We calculated the band gap and volume per atom of 12 crystals of space group Cm that contain sulfur with PBE. The runs were done in VASP. The table below collects the results.

| crystal | band gap (eV) | volume per atom (Å³) |
|---|---|---|
| BaPb3S2O10 | 3.5 | 17.191 |
| ZnBe3TeSe2S | 1.7 | 19.385 |
| Mg3ZnCd2Se3S3 | 1.6 | 25.312 |
| Li2TiCu2S4 | 1.5 | 18.850 |
| Zn2Cd3HgS6 | 0.9 | 24.156 |
| CuAg2TeS3I | 0.7 | 25.366 |
| SiGe2SnS5 | 0.6 | 22.413 |
| TaNbS5 | 0.6 | 28.933 |
| Zn2Cd2HgSe3S2 | 0.4 | 25.761 |
| CdSiGe2S5 | 0.2 | 20.817 |
| Hg3SeS2 | 0.0 | 28.286 |
| Al4Se2SI | 0.0 | 31.301 |

- In most cases, the crystals with a larger band gap have a smaller volume per atom.
- CuAg2TeS3I and CdSiGe2S5 run against this trend. CuAg2TeS3I has the larger band gap (0.7 eV against 0.2 eV). Yet its volume per atom is larger (25.366 Å³ against 20.817 Å³).
- Al4Se2SI has the largest volume per atom in the table, at 31.301 Å³. BaPb3S2O10 has the smallest, at 17.191 Å³.

Band gaps calculated with PBE are usually smaller than measured ones.